This record gives calculated band gaps for 7 crystals that contain germanium. The calculations were run in VASP with mBJ. The structures were not relaxed in these runs. They had been relaxed earlier with LDA. The mean atomic mass listed was obtained from the formula of each crystal.

```
crystal	band gap (eV)	mean atomic mass (u)
SiGePb2O8 (C2/m)	1.162	53.59
Si7Ge (R3m)	1.163	33.65
HfGe3Sn4N8 (Pm)	1.247	61.45
SiGe3Se4S4 (P1)	2.084	57.51
SiGeSe2S2 (P1)	2.096	53.80
GeSnO3 (Amm2)	2.637	47.87
TaAlGe2O6 (Fm-3m)	2.897	44.92
```

The band gap ranged from 1.162 eV for SiGePb2O8 to 2.897 eV for TaAlGe2O6. Sorting the entries by band gap did not bring any order into the mean atomic mass. The band gap of SiGePb2O8 (1.162 eV) was close to that of Si7Ge (1.163 eV), while the mean atomic mass differed markedly, at 53.59 u and 33.65 u.